Calculated elastic constant C12, elastic constant C11 and shear modulus of crystals that contain oxygen

We report the elastic constant C12, elastic constant C11 and shear modulus of 15 crystals that contain oxygen. Every value results from a calculation with rigid-ion Morse in LAMMPS.

```json
[
  {"crystal": "BaCaO2 (P-6m2)", "C12 (GPa)": 56.19, "C11 (GPa)": 110, "shear modulus (GPa)": 35.22},
  {"crystal": "TiSi2SnO8 (P-4m2)", "C12 (GPa)": 62.30, "C11 (GPa)": 151, "shear modulus (GPa)": 25.99},
  {"crystal": "Mg3SiO5 (P4/nmm)", "C12 (GPa)": 70.85, "C11 (GPa)": 260, "shear modulus (GPa)": 71.00},
  {"crystal": "SrMgO2 (P4/mmm)", "C12 (GPa)": 78.62, "C11 (GPa)": 165, "shear modulus (GPa)": 54.96},
  {"crystal": "ZrSiO4 (F-43m)", "C12 (GPa)": 100.29, "C11 (GPa)": 118, "shear modulus (GPa)": 18.09},
  {"crystal": "BaSr2ZrTi2O9 (P-3m1)", "C12 (GPa)": 110.59, "C11 (GPa)": 297, "shear modulus (GPa)": 90.79},
  {"crystal": "Mg3Zn4O7 (R3m)", "C12 (GPa)": 112.05, "C11 (GPa)": 206, "shear modulus (GPa)": 34.29},
  {"crystal": "MgTiO3 (R3c)", "C12 (GPa)": 127.00, "C11 (GPa)": 345, "shear modulus (GPa)": 103.71},
  {"crystal": "MgZn5O6 (R3)", "C12 (GPa)": 135.52, "C11 (GPa)": 205, "shear modulus (GPa)": 37.43},
  {"crystal": "Mg2SnO4 (spinel)", "C12 (GPa)": 135.89, "C11 (GPa)": 173, "shear modulus (GPa)": 49.04},
  {"crystal": "Mg2ZrTiO6 (P4/mmm)", "C12 (GPa)": 147.71, "C11 (GPa)": 300, "shear modulus (GPa)": 93.12},
  {"crystal": "Zr2TiSiO8 (I-4m2)", "C12 (GPa)": 152.28, "C11 (GPa)": 433, "shear modulus (GPa)": 83.18},
  {"crystal": "Zr4TiO10 (R-3m)", "C12 (GPa)": 174.25, "C11 (GPa)": 456, "shear modulus (GPa)": 138.62},
  {"crystal": "MgAl4CoO8 (F-43m)", "C12 (GPa)": 179.42, "C11 (GPa)": 269, "shear modulus (GPa)": 81.72},
  {"crystal": "SnO2 (rutile)", "C12 (GPa)": 188.05, "C11 (GPa)": 302, "shear modulus (GPa)": 116.68}
]
```

The shear modulus and the elastic constant C11 follow a common trend: where the shear modulus is higher, the elastic constant C11 is usually higher too. SrMgO2 and Mg3Zn4O7 illustrate a departure: the shear modulus is 54.96 GPa for SrMgO2 and 34.29 GPa for Mg3Zn4O7, but the elastic constant C11 of SrMgO2 (165 GPa) is lower than that of Mg3Zn4O7 (206 GPa). For the 6 entries that contain titanium, the average shear modulus comes to 89.23 GPa, while the remaining entries average 55.38 GPa.